Values of outward shift of the neighbours, maximum shift of a host atom and density of states near the Fermi level are given for 10 platinum vacancies in crystals that contain silicon. They were obtained from PBEsol calculations run in VASP.

```
crystal,crystal structure,defect,mean outward shift of neighbours (Å),max. shift of a host atom (Å),DOS within 0.4 eV of the Fermi level (states/eV per atom)
PtRuRe2Si2,Pmn2_1,"Pt vacancy, cell of 23 atoms",-0.28,0.3,0.61
YPt2Si2,P4/nmm,"Pt vacancy (5-fold site), cell of 29 atoms",-0.27,0.3,0.47
Zr2TiPtSi4,Pm,"Pt vacancy, cell of 31 atoms",-0.17,1.8,0.51
PtSi,Pnma,"Pt vacancy, cell of 31 atoms",-0.10,0.2,0.25
PdPtIr2Si4,Pm,"Pt vacancy, cell of 31 atoms",-0.07,0.2,0.18
PtIrSi2,Cm,"Pt vacancy (site 3 of 3), cell of 31 atoms",-0.07,0.2,0.17
PdPtSi,Amm2,"Pt vacancy (4-fold site), cell of 26 atoms",-0.07,0.4,0.22
ZrPtSi2,Pmc2_1,"Pt vacancy, cell of 31 atoms",-0.05,0.1,0.47
Pt2Si,I4/mmm,"Pt vacancy, cell of 23 atoms",-0.04,0.1,0.31
Pd2Pt2SiGe,Pmmm,"Pt vacancy, cell of 23 atoms",-0.03,0.1,0.33
```

The table shows a broad inverse relation between maximum shift of a host atom and outward shift of the neighbours: a larger maximum shift of a host atom usually accompanies a smaller outward shift of the neighbours. Counter to this, the Pt vacancy in Zr2TiPtSi4 combines a larger maximum shift of a host atom than the Pt vacancy in PtRuRe2Si2 (1.8 Å against 0.3 Å) with a larger outward shift of the neighbours (-0.17 Å against -0.28 Å).